For 12 crystals that contain arsenic, the formation energy and mean nearest-neighbour distance were calculated with WC using SIESTA, and the table gives the results. No calculation enters the mean atomic mass, which the formula alone fixes.

<table>
<tr><th>crystal</th><th>structure</th><th>formation energy (eV/atom)</th><th>mean atomic mass (u)</th><th>mean nearest-neighbour distance (Å)</th></tr>
<tr><td>Ga4As3F3</td><td>Cm</td><td>−1.210</td><td>56</td><td>2.143</td></tr>
<tr><td>PtAs2O6</td><td>P-31m</td><td>−0.831</td><td>49</td><td>1.951</td></tr>
<tr><td>Al4GaAsP4</td><td>R3m</td><td>−0.527</td><td>38</td><td>2.385</td></tr>
<tr><td>AlGa6As3P4</td><td>R3m</td><td>−0.389</td><td>57</td><td>2.395</td></tr>
<tr><td>Al7Sb2As2P3</td><td>R3m</td><td>−0.377</td><td>48</td><td>2.449</td></tr>
<tr><td>SrAs2S6</td><td>P-31m</td><td>−0.344</td><td>48</td><td>2.466</td></tr>
<tr><td>In2AsP</td><td>R3m</td><td>−0.203</td><td>84</td><td>2.588</td></tr>
<tr><td>Ga2InSbAs2</td><td>P3m1</td><td>−0.151</td><td>88</td><td>2.562</td></tr>
<tr><td>In3SbAs2</td><td>I-4m2</td><td>−0.140</td><td>103</td><td>2.690</td></tr>
<tr><td>In3Sb2As</td><td>P3m1</td><td>−0.105</td><td>110</td><td>2.743</td></tr>
<tr><td>Al2SbAs</td><td>P4/mmm</td><td>−0.062</td><td>63</td><td>2.766</td></tr>
<tr><td>Cu3PdAs2</td><td>P-4m2</td><td>−0.023</td><td>74</td><td>2.489</td></tr>
</table>

Crystals with a larger mean nearest-neighbour distance mostly have a higher formation energy as well. Compare In3SbAs2 with Cu3PdAs2: the mean nearest-neighbour distance is 2.690 Å against 2.489 Å, while the formation energy is −0.140 eV/atom against −0.023 eV/atom, so In3SbAs2 has the lower formation energy despite the larger mean nearest-neighbour distance. At 2.766 Å, the mean nearest-neighbour distance of Al2SbAs is the largest in the set, and at 1.951 Å, that of PtAs2O6 is the smallest.

These calculations say nothing about whether each crystal can be made, and some of them exist only on paper.